Band gaps of crystals of space group Cm

Listed below are the band gaps of 16 crystals of space group Cm, as calculated with HSE06+D3(BJ) in VASP. Before these calculations, the crystal structures had been relaxed with PBE. Of the listed quantities, only the mean atomic mass is not a calculated result, since the formula fixes it.

```
crystal       mean atomic mass (u)  band gap (eV)
GaIn5As2N4                   70.81            0.0
GaIn5As6                     91.11            0.2
AlGa2In9As12                 87.45            0.3
In4As3P                      89.38            0.4
Al2GaIn9As12                 85.67            0.5
GaIn5N6                      60.66            0.6
AlIn5As4P2                   80.23            0.8
Ga4As3P                      66.83            1.4
Cs5AgSe2S                   106.94            1.7
MgSn5O6                      59.49            1.8
Zn2CdSe2S                    72.20            2.0
Al4As3P                      45.46            2.1
MgZn3O4                      35.56            2.9
SiGeSN2                      32.16            4.2
Si2Ge2SN4O                   30.55            4.8
SiGeN2O                      28.95            5.0
```

Across the table, a lower mean atomic mass is mostly found in crystals whose band gap is larger. For Cs5AgSe2S and GaIn5As2N4 the tendency is reversed: band gap 1.7 eV against 0.0 eV, mean atomic mass 106.94 u against 70.81 u, so Cs5AgSe2S has the larger band gap but the higher mean atomic mass.

The 3 crystals that contain germanium have a mean band gap of 4.7 eV. For the others, the mean is 1.1 eV. The largest band gap in the table belongs to SiGeN2O, at 5.0 eV, and the smallest to GaIn5As2N4, at 0.0 eV. Along Al4As3P 2.1 eV, Ga4As3P 1.4 eV, In4As3P 0.4 eV, where one element moves down its group of the periodic table, the band gap goes down at every step.